The table below lists the minimum direct gap and effective electron mass of 8 crystals of four elements, as calculated with LDA in Quantum ESPRESSO. All structures were first relaxed with rev-vdW-DF2, and the calculations were then performed on them. Of the quantities listed, only the mean atomic mass is obtained from the formula rather than from the calculations.

| crystal | structure | minimum direct gap (eV) | mean atomic mass (u) | electron mass (mₑ) |
|---|---|---|---|---|
| AlBCO | P3m1 | 1.65 | 16 | 0.51 |
| AlGaB2N4 | Pmm2 | 2.70 | 22 | 0.51 |
| VPb3PO8 | R3m | 3.12 | 64 | 1.10 |
| Sn4AsClF4 | Cm | 0.52 | 66 | 0.61 |
| TaPb3PO8 | R3m | 2.83 | 74 | 0.65 |
| Sr2Pb2SO3 | Fmm2 | 0.58 | 84 | 0.32 |
| Mo2TeSe2S | P3m1 | 0.74 | 85 | 0.69 |
| Ge2BiSbTe5 | P3m1 | 0.38 | 124 | 0.11 |

The largest minimum direct gap is found for VPb3PO8 and the smallest for Ge2BiSbTe5. A tendency can be seen in the table: a larger effective electron mass mostly comes with a larger minimum direct gap. Compare Mo2TeSe2S with AlGaB2N4. The effective electron mass is larger for Mo2TeSe2S (0.69 mₑ, against 0.51 mₑ), while the minimum direct gap of Mo2TeSe2S is smaller (0.74 eV, against 2.70 eV).